Density of states near the Fermi level, formation energy and volume per atom for a set of crystals of space group Fm-3m

This section reports the density of states near the Fermi level, formation energy and volume per atom of 7 crystals of space group Fm-3m. The values were computed at the PBEsol level using VASP. The mean atomic mass requires no calculation of the crystal. It is fixed by the composition.

| crystal | mean atomic mass (u) | DOS within 0.2 eV of the Fermi level (states/eV per atom) | formation energy (eV/atom) | volume per atom (Å³) |
|---|---|---|---|---|
| Sr2NiMoSe6 | 80 | 0.81 | -0.7091 | 23.21 |
| HfTiIr6 | 172 | 0.73 | -0.7561 | 14.60 |
| LaMgNi2S6 | 47 | 0.65 | -0.6326 | 17.68 |
| Na3Hg | 67 | 0.41 | -0.1336 | 27.28 |
| Ba2NiWS6 | 71 | 0.40 | -1.0393 | 20.62 |
| CsLaTa2O6 | 73 | 0.29 | -2.7544 | 13.40 |
| SrSnBi2O6 | 72 | 0.16 | -1.3221 | 16.01 |

The volume per atom ranges from 13.40 Å³ for CsLaTa2O6 to 27.28 Å³ for Na3Hg. Crystals with a larger volume per atom tend to have a higher formation energy as well. Sr2NiMoSe6 and LaMgNi2S6 run against this tendency. Sr2NiMoSe6 has the larger volume per atom (23.21 Å³ against 17.68 Å³), yet its formation energy is lower (-0.7091 eV/atom against -0.6326 eV/atom).